Calculations with PET-OMat-S in UPET give the transverse speed of sound and Poisson's ratio for each of the 6 crystals that contain gallium in the table.

```
crystal	structure	transverse speed of sound (km/s)	Poisson's ratio
NbGaPt	half-Heusler	2.33	0.34
Al4Ga4Sb5As3	P3m1	2.57	0.25
ScAl2GaIn2N6	Cm	3.70	0.30
AlGa2PN2	P3m1	3.91	0.26
Sc7GaN8	P2/m	5.39	0.22
Sc3Al4GaN8	R-3m	5.67	0.23
```

No crystal in the table has a Poisson's ratio above that of NbGaPt, which is 0.34, and none has one below that of Sc7GaN8, which is 0.22. As a tendency, a higher Poisson's ratio goes with a lower transverse speed of sound. A few crystals may depart from it. An exception can be seen in ScAl2GaIn2N6 and Al4Ga4Sb5As3. With a Poisson's ratio of 0.30 against 0.25, ScAl2GaIn2N6 has the higher Poisson's ratio, and still its transverse speed of sound is higher: 3.70 km/s against 2.57 km/s for Al4Ga4Sb5As3.